## Crystals of space group Pmmm and their calculated volume per atom and density of states near the Fermi level

For 17 crystals of space group Pmmm, we calculated the volume per atom and density of states near the Fermi level with PBEsol, using Quantum ESPRESSO 7.5, and collect the results in the following table.

| crystal | volume per atom (Å³) | DOS within 0.2 eV of the Fermi level (states/eV per atom) |
|---|---|---|
| MnNi2Pt | 12.2 | 1.387 |
| Ca3Y3Sn2 | 28.3 | 1.007 |
| TaGaNi3Cu3 | 12.0 | 0.952 |
| Hf4AlGa3 | 17.9 | 0.701 |
| Ti3VSi2Ge2 | 14.5 | 0.666 |
| TiAl2Mo | 15.2 | 0.560 |
| Al4CoNi3 | 11.6 | 0.495 |
| ZrTiTa2Si4 | 15.6 | 0.491 |
| AlIn3Sb4 | 25.9 | 0.479 |
| TiPdSi2 | 13.8 | 0.468 |
| Hf2SiGe | 17.7 | 0.448 |
| Ta3VC4 | 10.5 | 0.386 |
| Cu3Pt | 12.3 | 0.352 |
| TaNb3C4 | 11.0 | 0.340 |
| AlCu3 | 12.0 | 0.283 |
| Al4NiCu2Pt | 12.9 | 0.248 |
| PdPtTe2 | 26.7 | 0.181 |

We find no clear connection between the density of states near the Fermi level and the volume per atom for these crystals. The 4 crystals that contain nickel have a mean density of states near the Fermi level of 0.770 states/eV per atom, compared with 0.489 states/eV per atom for the remaining crystals. The highest density of states near the Fermi level in the table belongs to MnNi2Pt, with 1.387 states/eV per atom, and the lowest density of states near the Fermi level to PdPtTe2, with 0.181 states/eV per atom.